Mean nearest-neighbour distance, transverse speed of sound, estimated Vickers hardness and longitudinal speed of sound of crystals of space group Imm2 that contain arsenic

The table lists the mean nearest-neighbour distance, transverse speed of sound, estimated Vickers hardness and longitudinal speed of sound of 10 crystals of space group Imm2 that contain arsenic, calculated with PBE in VASP.

| crystal | mean nearest-neighbour distance (Å) | transverse speed of sound (km/s) | estimated Vickers hardness (GPa) | longitudinal speed of sound (km/s) |
|---|---|---|---|---|
| B3SbAs2 | 2.112 | 4.4 | 16.24 | 6.91 |
| Al2BAs2P | 2.204 | 3.9 | 8.23 | 6.67 |
| Ga3AsP2 | 2.398 | 3.3 | 7.16 | 5.52 |
| Al4GaAs2P3 | 2.403 | 3.7 | 6.73 | 6.50 |
| Al3As2P | 2.419 | 3.6 | 6.37 | 6.33 |
| Al5As4P | 2.444 | 3.5 | 6.23 | 6.10 |
| Ga2InAs2P | 2.452 | 2.7 | 5.60 | 4.73 |
| GaIn2As2P | 2.512 | 2.5 | 4.59 | 4.37 |
| In5AsP4 | 2.588 | 2.5 | 4.55 | 4.55 |
| GaIn4As5 | 2.605 | 2.3 | 4.12 | 4.05 |

The sequence of the crystals by the mean nearest-neighbour distance is that by the estimated Vickers hardness, read backwards. The largest mean nearest-neighbour distance belongs to GaIn4As5 (2.605 Å), the smallest mean nearest-neighbour distance to B3SbAs2 (2.112 Å).